### Single layers that contain tellurium: density of states near the Fermi level and work function

For 12 single layers that contain tellurium, the density of states near the Fermi level and work function below were calculated with PBEsol in GPAW. Before these calculations, the crystal structures were relaxed with PBE.

| crystal | DOS within 0.2 eV of the Fermi level (states/eV per atom) | work function (eV) |
|---|---|---|
| GaSbTeSe2 | 0.31 | 5.412 |
| ScNbTe2Se2 | 0.36 | 5.174 |
| MoSnTe2Se2 | 0.42 | 5.116 |
| ScTaTe2Se2 | 0.28 | 5.089 |
| GaSbTe3 | 0.41 | 5.064 |
| TaMoTe4 | 0.74 | 5.028 |
| MoSnTe4 | 0.57 | 4.880 |
| Zr2HfPtTe8 | 0.34 | 4.809 |
| HfTe2 | 0.24 | 4.745 |
| TaTe2 | 0.73 | 4.478 |
| MnPTe3 | 0.47 | 4.412 |
| ReMoTe4 | 0.36 | 4.391 |

No clear link between work function and density of states near the Fermi level appears in these data.